## Calculated density and lattice parameter a of crystals of space group P2_1 that contain silicon

PBEsol calculations in GPAW give the density and lattice parameter a shown below for 8 crystals of space group P2_1 that contain silicon. The mean atomic mass is not a calculated result but follows from the formula.

\begin{tabular}{lrrr}
\hline
crystal & density (g/cm³) & mean atomic mass (u) & a (Å) \\
\hline
CoPtSi2 & 10.30 & 77.55 & 4.5618 \\
NiRuSi2 & 7.46 & 53.98 & 4.5658 \\
CoIrSi2 & 10.60 & 76.83 & 4.5677 \\
NiRuSiGe & 8.54 & 65.12 & 4.6277 \\
SiGe5 & 5.40 & 65.21 & 5.8882 \\
SiGeP2O & 3.20 & 35.73 & 5.9108 \\
Co4Si3Ge & 7.43 & 49.08 & 6.2719 \\
Zr2HfTiSi4 & 6.55 & 65.14 & 6.8106 \\
\hline
\end{tabular}

Where the density is higher, the lattice parameter a is usually smaller. This does not hold for Co4Si3Ge and SiGe5. Although Co4Si3Ge has the higher density (7.43 g/cm³ against 5.40 g/cm³), its lattice parameter a of 6.2719 Å is larger than the 5.8882 Å of SiGe5.

Although NiRuSi2 and Co4Si3Ge nearly match in density (7.46 g/cm³ against 7.43 g/cm³), their lattice parameters a are clearly apart, 4.5658 Å against 6.2719 Å. Zr2HfTiSi4 shows the largest lattice parameter a here (6.8106 Å), while CoPtSi2 shows the smallest (4.5618 Å).